## Table of electron affinity, ionisation energy and band gap for films with (010) faces

So far I have finished 11 films with (010) faces. The table shows their electron affinity, ionisation energy and band gap, all calculated with PBEsol in VASP 6.6.1. The starting point was a set of structures relaxed earlier with PBE.

```
crystal         crystal structure             film  electron affinity (eV)  ionisation energy (eV)  band gap (eV)
NaAlO2(010)                Pna2_1           10.6 Å                     2.7                   5.690          2.955
TlAgTe(010)                  Pnma            4.9 Å                     3.2                   3.760          0.511
Li2PdO2(010)                 Immm            5.7 Å                     3.3                   4.249          0.965
SiGe3Sn2(010)                  Cm  6.4 Å, H-capped                     3.6                   4.708          1.135
Ta2O5(010)                   Cmmm            6.6 Å                     3.8                   5.676          1.832
ZnCdHgTe3(010)                 Cm            6.9 Å                     4.0                   5.207          1.194
GeSnN2(010)                  Ima2            3.9 Å                     4.1                   5.003          0.891
Ge3TeSeS(010)                  Cm           10.0 Å                     4.3                   5.019          0.688
ZnGeN2(010)                Pna2_1            9.7 Å                     4.5                   6.035          1.497
TiO2(010)                    Pbca           13.9 Å                     5.6                   7.763          2.187
SnSiO4(010)                  Cmmm           16.3 Å                     5.9                   7.202          1.323
```

On the whole, a larger band gap is mostly found in the crystals whose ionisation energy is higher. I note an exception in Ge3TeSeS(010) compared with Li2PdO2(010): its ionisation energy is higher (5.019 eV versus 4.249 eV), while its band gap is smaller (0.688 eV versus 0.965 eV). SnSiO4(010) and NaAlO2(010) break the tendency as well. In my results SnSiO4(010) has the higher ionisation energy, 7.202 eV against 5.690 eV for NaAlO2(010), while its band gap of 1.323 eV is smaller than the 2.955 eV I obtained for NaAlO2(010). I find the highest ionisation energy for TiO2(010), at 7.763 eV, and the lowest ionisation energy for TlAgTe(010), at 3.760 eV.